Table of volume per atom and formation energy for crystals of space group I4/mmm

This table holds calculated volume per atom and formation energy for 8 crystals of space group I4/mmm. The method was MACE-MPA-0, run in MACE 0.3.16.

| crystal | volume per atom (Å³) | formation energy (eV/atom) |
|---|---|---|
| Zr3TiO8 | 11.0 | -3.294 |
| VAl3 | 14.2 | -0.265 |
| Ti3Ru2 | 14.9 | -0.635 |
| NbW4 | 16.4 | -0.052 |
| Ba3PdO4 | 19.1 | -2.095 |
| LaPd2As2 | 19.7 | -0.918 |
| GeSn3Se4 | 26.4 | -0.363 |
| K2Na2Br2O | 28.7 | -1.500 |

In volume per atom, K2Na2Br2O leads the table with 28.7 Å³. Zr3TiO8 comes last with 11.0 Å³. Knowing the volume per atom of a crystal in this table says little about its formation energy.